We compute the Fermi velocities of 6 crystals of the NiAs type with PBEsol, using SIESTA, and collect the results in the table below. The geometries stem from an earlier relaxation at the r2SCAN level. We obtain the mean atomic mass from the chemical formula, not from the calculations.

| crystal | mean Fermi velocity (×10⁵ m/s) | mean atomic mass (u) |
|---|---|---|
| MoP | 5.82 | 63.46 |
| PtAs | 6.63 | 135.00 |
| NbS | 5.32 | 62.48 |
| SiGe | 11.68 | 50.36 |
| PtSi | 8.73 | 111.58 |
| NbN | 4.44 | 53.46 |

No systematic connection between Fermi velocity and mean atomic mass appears in these data. The highest Fermi velocity belongs to SiGe (11.68 ×10⁵ m/s) and the lowest Fermi velocity to NbN (4.44 ×10⁵ m/s).